Computed volume per atom and elastic constant C13 for crystals of space group R3m

We calculated the volume per atom and elastic constant C13 of 13 crystals of space group R3m. The method was PBE. The calculations ran in the unnamed code.

```
crystal      volume per atom (Å³)  C13 (GPa)
V2MnCoP2                   12.855        129
TiZnCS                     16.836         31
ScZnTlO4                   13.618         84
GaInP2                     23.649         34
Al2Ga2Sb3As                28.541         25
ZnAlTlO4                   12.197        114
Al4P3N                     18.155         51
MgGeN2                     12.326         52
LuScPt2Bi2                 24.064         66
GaIn4P5                    25.342         33
Ge4TeSe3                   25.099         22
V2MnCoAs2                  14.061        123
TaAu3Se3S                  28.412         22
```

The elastic constant C13 and the volume per atom tend to move in opposite directions. There may be exceptions. Compare LuScPt2Bi2 with TiZnCS. LuScPt2Bi2 has an elastic constant C13 of 66 GPa, TiZnCS one of 31 GPa. Still, LuScPt2Bi2 has a larger volume per atom, with 24.064 Å³ against 16.836 Å³.

Expect PBE to give slightly large volumes. The densities then turn out slightly too low.